This table holds maximum gap near the Fermi level, outward shift of the neighbours and maximum shift of a host atom for 10 indium vacancies in crystals that contain phosphorus. The values come from r2SCAN calculations run in VASP.

| crystal | crystal structure | defect | max. gap near the Fermi level (eV) | mean outward shift of neighbours (Å) | max. shift of a host atom (Å) |
|---|---|---|---|---|---|
| Ga2In4As3P3 | Cm | In vacancy (site 1 of 4), cell of 23 atoms | 0.5 | -0.125 | 0.472 |
| In6As5P | Cm | In vacancy (site 6 of 6), cell of 23 atoms | 0.3 | -0.171 | 0.221 |
| Ga2InAsP2 | Cm | In vacancy, cell of 35 atoms | 1.3 | -0.171 | 0.225 |
| Al3In2As4P | Imm2 | In vacancy (next to 4 As), cell of 29 atoms | 1.4 | -0.231 | 0.260 |
| In4As3P | R3m | In vacancy (site 4 of 4), cell of 31 atoms | 0.3 | -0.240 | 0.330 |
| AlIn6As6P | Cm | In vacancy (site 5 of 6), cell of 27 atoms | 0.5 | -0.256 | 0.371 |
| GaInP2 | P3m1 | In vacancy, cell of 35 atoms | 0.9 | -0.264 | 0.325 |
| In3Sb2P | Imm2 | In vacancy (next to 2 P and 2 Sb), cell of 29 atoms | 0.3 | -0.265 | 0.475 |
| Al2In3As2P3 | Cm | In vacancy (site 1 of 3), cell of 29 atoms | 1.3 | -0.274 | 0.393 |
| GaIn2AsP2 | P3m1 | In vacancy (next to 3 As and 1 P), cell of 23 atoms | 0.4 | -0.291 | 0.353 |

Sorting the crystals by maximum shift of a host atom leaves the maximum gaps near the Fermi level without a clear trend. Of the crystals in the table, 3 contain aluminium. Their mean maximum gap near the Fermi level is 1.1 eV, and that of the others is 0.6 eV.